### Computed density of states near the Fermi level and volume per atom for crystals of three elements

For 9 crystals of three elements, the following table gives the density of states near the Fermi level and volume per atom as calculated with PBEsol in VASP 6.6.1. We did not calculate the mean atomic mass. It is simply worked out from the chemical formula.

<table>
<tr><th>crystal</th><th>structure</th><th>DOS within 0.2 eV of the Fermi level (states/eV per atom)</th><th>volume per atom (Å³)</th><th>mean atomic mass (u)</th></tr>
<tr><td>Fe2NiRu</td><td>P4/mmm</td><td>1.219</td><td>11.54</td><td>67.86</td></tr>
<tr><td>Ta3Ru5W2</td><td>P4/mmm</td><td>1.013</td><td>15.14</td><td>141.59</td></tr>
<tr><td>Mn3Ni3Sn2</td><td>Amm2</td><td>0.882</td><td>13.08</td><td>72.29</td></tr>
<tr><td>TlNiSb2</td><td>P-4m2</td><td>0.420</td><td>28.47</td><td>126.65</td></tr>
<tr><td>Hg4CI4</td><td>I4/mmm</td><td>0.419</td><td>25.51</td><td>146.89</td></tr>
<tr><td>In2Cu3Bi</td><td>Amm2</td><td>0.339</td><td>19.03</td><td>104.88</td></tr>
<tr><td>HgPb2Te3</td><td>Immm</td><td>0.313</td><td>31.27</td><td>166.30</td></tr>
<tr><td>ZrTa2C3</td><td>P-3m1</td><td>0.287</td><td>11.49</td><td>81.53</td></tr>
<tr><td>W3MoC4</td><td>Imm2</td><td>0.163</td><td>10.29</td><td>86.94</td></tr>
</table>

The mean atomic mass and the volume per atom mostly go up together in this table: a higher mean atomic mass usually comes with a larger volume per atom. Not every crystal fits, though. W3MoC4 has a higher mean atomic mass than Fe2NiRu (86.94 u against 67.86 u), yet a smaller volume per atom (10.29 Å³ against 11.54 Å³). The volume per atom ranges from 10.29 Å³ for W3MoC4 up to 31.27 Å³ for HgPb2Te3.